The mean nearest-neighbour distance and surface energy below are computed values. We got them with PET-MAD-S 1.6 in UPET 0.3.1, for 9 films with (010) faces.

```
crystal            crystal structure    film  mean nearest-neighbour distance (Å)  surface energy (J/m²)
FeTe2(010)                      Pnnm  18.5 Å                                 2.52                    0.8
AlGa3InAs5(010)                 Imm2   8.1 Å                                 2.46                    0.7
Sc2InN3(010)                    Immm   4.6 Å                                 2.21                    1.2
AlGa2Sb3(010)                   Imm2   6.5 Å                                 2.64                    0.6
TaW(010)                        Cmmm   9.3 Å                                 2.72                    2.9
AlGa4InAs2P4(010)                 Cm   5.9 Å                                 2.38                    0.9
Ta2O5(010)                      Cmmm  19.7 Å                                 1.93                    0.8
AlMo3(010)                      Immm   6.6 Å                                 2.63                    2.8
In5As2P3(010)                     Cm   8.6 Å                                 2.55                    0.6
```

Average the surface energy over the 3 crystals that contain gallium. You get 0.7 J/m². Over the rest, 1.5 J/m². Compare the surface energy with the mean nearest-neighbour distance. There's no clear pattern in this table.